Calculated distance to the site's neighbours and change in volume per atom for selenium-doped crystals

The table below lists the distance to the site's neighbours and change in volume per atom of 10 selenium-doped crystals, all calculated with PBEsol in VASP.

| crystal | crystal structure | defect | mean distance to neighbours (Å) | change in volume (%) |
|---|---|---|---|---|
| NaSrAs | P-62m | Se-doped, cell of 27 atoms | 3.091 | 0.9 |
| BaMg2Bi2 | P-3m1 | Se-doped, cell of 30 atoms | 2.832 | −1.2 |
| In6As5P | Pm | Se-doped, cell of 24 atoms | 2.741 | 1.4 |
| In3SbP2 | P3m1 | Se-doped, cell of 24 atoms | 2.740 | −0.6 |
| AlInSbAs | R3m | Se-doped, cell of 28 atoms | 2.703 | 1.0 |
| Ga2In2AsP3 | R3m | Se-doped, cell of 32 atoms | 2.642 | 1.8 |
| Sr2Hf3O8 | C2/m | Se-doped, cell of 26 atoms | 2.619 | 3.7 |
| ZnTe | zinc blende | Se-doped, cell of 32 atoms | 2.481 | −1.3 |
| Al2O3 | R-3c | Se-doped, cell of 40 atoms | 2.198 | 2.7 |
| GeO2 | P4_12_12 | Se-doped, cell of 24 atoms | 1.855 | −0.1 |

For these crystals, knowing the change in volume per atom doesn't tell you much about the distance to the site's neighbours. Splitting the table helps here: 3 crystals contain oxygen, with a mean change in volume per atom of 2.1 %, while the others average 0.3 %.